**Crystals of space group Cmmm that contain oxygen: lattice parameter a and density**

The table lists lattice parameter a and density for 9 crystals of space group Cmmm that contain oxygen. All values were calculated with revPBE in SIESTA 5.4.2.

| crystal | a (Å) | density (g/cm³) |
|---|---|---|
| Ti2SnPb3O9 | 5.73 | 8.10 |
| SnSiO4 | 6.37 | 5.54 |
| HfSiO4 | 6.39 | 7.11 |
| TiGeO4 | 6.54 | 4.84 |
| HfGeO4 | 6.62 | 7.49 |
| HfSnO4 | 6.90 | 7.66 |
| WMo3O8 | 7.02 | 7.28 |
| TaNbO4 | 7.06 | 7.71 |
| NaLaZr2O6 | 8.19 | 5.16 |

There is no clear link between density and lattice parameter a in these data. Ti2SnPb3O9 has the highest density, at 8.10 g/cm³. TiGeO4 has the lowest, at 4.84 g/cm³. Now a series with one element going down a group: HfSiO4 7.11 g/cm³, HfGeO4 7.49 g/cm³, HfSnO4 7.66 g/cm³. The density rises at each step.